The table lists the ionisation energy, electron affinity and minimum direct gap of 14 films with (110) faces. All values were calculated with LDA in VASP. Structure relaxation was done with PBEsol prior to the calculations listed here.

| crystal | crystal structure | film | ionisation energy (eV) | electron affinity (eV) | minimum direct gap (eV) |
|---|---|---|---|---|---|
| SiGeO4(110) | C222_1 | 15.0 Å | 8.60 | 4.717 | 3.98 |
| CdCN2(110) | I-42d | 10.3 Å | 6.28 | 4.140 | 2.60 |
| GeSe2(110) | I-42d | 12.2 Å | 6.24 | 4.860 | 1.42 |
| PtSnS4(110) | Imma | 5.1 Å | 5.83 | 5.535 | 0.35 |
| InN(110) | zinc blende | 10.6 Å | 5.54 | 5.133 | 0.45 |
| CuCl(110) | zinc blende | 7.5 Å | 5.54 | 4.053 | 1.49 |
| LiAsSe2(110) | C2/m | 16.2 Å | 5.24 | 4.990 | 0.26 |
| Cs3I2Br(110) | P4/mmm | 9.4 Å | 5.21 | 1.827 | 3.39 |
| Mg3ZnO4(110) | P4/mmm | 10.6 Å | 5.12 | 2.671 | 2.90 |
| MgO(110) | rock salt | 11.9 Å | 4.97 | 2.854 | 2.12 |
| SnC(110) | zinc blende | 5.3 Å, H-capped | 4.85 | 2.636 | 2.49 |
| SnPb4Se5(110) | I4/mmm | 12.1 Å | 4.45 | 3.860 | 0.61 |
| TiC(110) | zinc blende | 10.0 Å | 3.88 | 3.679 | 0.42 |
| SrO(110) | rock salt | 5.4 Å | 3.16 | 2.160 | 1.00 |

The table shows a trend. Where the electron affinity is larger, the ionisation energy is mostly higher. One exception is TiC(110). It has a larger electron affinity than Cs3I2Br(110) (3.679 eV against 1.827 eV), but its ionisation energy is lower (3.88 eV against 5.21 eV). SiGeO4(110) has the highest ionisation energy in the table, 8.60 eV. SrO(110) has the lowest ionisation energy, 3.16 eV.